## A table of maximum shift of a host atom, defect formation energy and outward shift of the neighbours for point defects in crystals that contain molybdenum

We used SevenNet 0.13.0 with SevenNet-0+D3(BJ) to calculate the maximum shift of a host atom, defect formation energy and outward shift of the neighbours of 15 point defects in crystals that contain molybdenum. The table shows what came out.

```json
[
  {"crystal": "WMoSeS3", "crystal structure": "P3m1", "defect": "Mo-on-W antisite, cell of 24 atoms", "max. shift of a host atom (Å)": 0.009, "defect formation energy (eV)": -0.121, "mean outward shift of neighbours (Å)": -0.004},
  {"crystal": "W2Mo2Se3S5", "crystal structure": "Pm", "defect": "Mo-on-W antisite (next to 4 S and 2 Se), cell of 24 atoms", "max. shift of a host atom (Å)": 0.018, "defect formation energy (eV)": -0.154, "mean outward shift of neighbours (Å)": -0.004},
  {"crystal": "Mo2TeSe3", "crystal structure": "P3m1", "defect": "Se-on-Te antisite, −1.5% biaxial strain in the (0001) plane, cell of 24 atoms", "max. shift of a host atom (Å)": 0.040, "defect formation energy (eV)": -0.947, "mean outward shift of neighbours (Å)": -0.024},
  {"crystal": "Mo2TeSeS2", "crystal structure": "P3m1", "defect": "Se-on-S antisite (site 1 of 2), −3% biaxial strain in the (0001) plane, cell of 24 atoms", "max. shift of a host atom (Å)": 0.048, "defect formation energy (eV)": 0.604, "mean outward shift of neighbours (Å)": 0.048},
  {"crystal": "WMoS4", "crystal structure": "P-6m2", "defect": "Mo vacancy, +2% biaxial strain in the (0001) plane, cell of 23 atoms", "max. shift of a host atom (Å)": 0.053, "defect formation energy (eV)": 5.730, "mean outward shift of neighbours (Å)": -0.035},
  {"crystal": "MoS2", "crystal structure": "P6_3/mmc", "defect": "Mo vacancy, +1.5% biaxial strain in the (0001) plane, cell of 23 atoms", "max. shift of a host atom (Å)": 0.053, "defect formation energy (eV)": 2.725, "mean outward shift of neighbours (Å)": -0.036},
  {"crystal": "W3MoSe5S3", "crystal structure": "P3m1", "defect": "S-on-Se antisite (site 2 of 5), cell of 36 atoms", "max. shift of a host atom (Å)": 0.061, "defect formation energy (eV)": -0.522, "mean outward shift of neighbours (Å)": -0.060},
  {"crystal": "Mo4Te2SeS5", "crystal structure": "P3m1", "defect": "S vacancy (site 4 of 5), cell of 35 atoms", "max. shift of a host atom (Å)": 0.069, "defect formation energy (eV)": 3.363, "mean outward shift of neighbours (Å)": -0.036},
  {"crystal": "W2Mo2SeS7", "crystal structure": "Cm", "defect": "Se-on-W antisite (next to 6 S), cell of 24 atoms", "max. shift of a host atom (Å)": 0.095, "defect formation energy (eV)": 4.239, "mean outward shift of neighbours (Å)": 0.053},
  {"crystal": "MoSeS", "crystal structure": "P-6m2", "defect": "S vacancy, cell of 23 atoms", "max. shift of a host atom (Å)": 0.114, "defect formation energy (eV)": 3.391, "mean outward shift of neighbours (Å)": -0.065},
  {"crystal": "Mo4Se3S5", "crystal structure": "P3m1", "defect": "S vacancy (site 4 of 5), cell of 35 atoms", "max. shift of a host atom (Å)": 0.116, "defect formation energy (eV)": 3.162, "mean outward shift of neighbours (Å)": -0.068},
  {"crystal": "WMoSe4", "crystal structure": "P-6m2", "defect": "Se vacancy (next to 3 W), cell of 23 atoms", "max. shift of a host atom (Å)": 0.135, "defect formation energy (eV)": 3.140, "mean outward shift of neighbours (Å)": -0.033},
  {"crystal": "WMo3S8", "crystal structure": "Pmm2", "defect": "S-on-Mo antisite (site 3 of 3), cell of 24 atoms", "max. shift of a host atom (Å)": 0.147, "defect formation energy (eV)": 5.034, "mean outward shift of neighbours (Å)": 0.073},
  {"crystal": "WMoTeS3", "crystal structure": "P3m1", "defect": "Te-on-Mo antisite, cell of 24 atoms", "max. shift of a host atom (Å)": 0.251, "defect formation energy (eV)": 3.502, "mean outward shift of neighbours (Å)": 0.215},
  {"crystal": "Mo4SeS7", "crystal structure": "Pm", "defect": "Mo vacancy (site 2 of 4), cell of 23 atoms", "max. shift of a host atom (Å)": 0.562, "defect formation energy (eV)": 5.777, "mean outward shift of neighbours (Å)": 0.008}
]
```

Crystals with a larger maximum shift of a host atom mostly also have a higher defect formation energy. The Se vacancy in WMoSe4 and the Mo vacancy in WMoS4 depart from this pattern. The maximum shift of a host atom is larger for the Se vacancy in WMoSe4 (0.135 Å) than for the Mo vacancy in WMoS4 (0.053 Å), yet the defect formation energy of the Se vacancy in WMoSe4, at 3.140 eV, is lower than the 5.730 eV found for the Mo vacancy in WMoS4. The Mo vacancy in Mo4SeS7 comes out with the largest maximum shift of a host atom in the table, 0.562 Å, while the Mo-on-W antisite in WMoSeS3 has the smallest, 0.009 Å. We consider neutral defects only, with energies taken relative to the pure elements as the source and sink of atoms.